For 16 point defects in crystals that contain hafnium, defect formation energy, maximum shift of a host atom and outward shift of the neighbours were computed with UPET at the PET-OMat-S level and are collected below.

| crystal | crystal structure | defect | defect formation energy (eV) | max. shift of a host atom (Å) | mean outward shift of neighbours (Å) |
|---|---|---|---|---|---|
| HfPtTe2Se2 | – | Pt vacancy, sheet, cell of 35 atoms | 2.0 | 0.5 | 0.12 |
| HfTiSi3Ge | Cm | Ge vacancy (next to 4 Hf, 2 Si and 2 Ti), cell of 23 atoms | 0.9 | 0.4 | -0.10 |
| ZrHf3O8 | P-4m2 | Hf vacancy (site 2 of 2), cell of 47 atoms | 16.1 | 0.2 | 0.19 |
| ZrHfAl4C5 | R3m | Al vacancy (site 4 of 4), cell of 32 atoms | 5.2 | 0.1 | 0.15 |
| HfNbCN | R3m | Nb vacancy, cell of 27 atoms | 3.1 | 0.1 | 0.06 |
| HfCo2 | cubic Laves | Hf-on-Co antisite, cell of 24 atoms | 0.6 | 0.1 | 0.06 |
| Hf4C3N | Pm-3m | Hf vacancy (next to 4 C and 2 N), cell of 31 atoms | 6.5 | 0.1 | 0.10 |
| Zr2HfN3 | P2/m | Zr vacancy (site 2 of 3), cell of 23 atoms | 2.4 | 0.1 | 0.08 |
| Hf2Ti2NbN5 | Imm2 | Hf-on-Nb antisite, cell of 50 atoms | -1.8 | 0.1 | -0.04 |
| Hf2CN | P4/mmm | N vacancy, cell of 31 atoms | 3.8 | 0.1 | 0.06 |
| Zr3Hf | P-6m2 | Hf vacancy, cell of 35 atoms | 2.4 | 0.1 | 0.02 |
| ZrHfN2 | P4/mmm | Zr vacancy, cell of 31 atoms | 2.6 | 0.1 | 0.04 |
| HfWN2 | P-6m2 | Hf-on-W antisite, cell of 36 atoms | -2.9 | 0.1 | 0.05 |
| ZrHfH4 | C2/m | Hf-on-Zr antisite, cell of 24 atoms | 0.3 | 0.0 | -0.02 |
| ZrHf3N4 | Imm2 | Hf-on-Zr antisite, cell of 40 atoms | 0.0 | 0.0 | -0.02 |
| Zr3HfC3N | R3m | Hf-on-Zr antisite (site 1 of 3), cell of 32 atoms | -0.2 | 0.0 | -0.01 |

A larger outward shift of the neighbours mostly goes with a higher defect formation energy, though not in every case. For the Hf-on-W antisite in HfWN2 and the Ge vacancy in HfTiSi3Ge, the trend is reversed: 0.05 Å against -0.10 Å in outward shift of the neighbours, but -2.9 eV against 0.9 eV in defect formation energy, so the defect formation energy of the Hf-on-W antisite in HfWN2 is lower. The highest defect formation energy in the table belongs to the Hf vacancy in ZrHf3O8 (16.1 eV), the lowest to the Hf-on-W antisite in HfWN2 (-2.9 eV). Only neutral defects are treated, and each energy refers to exchange of atoms with the pure elements.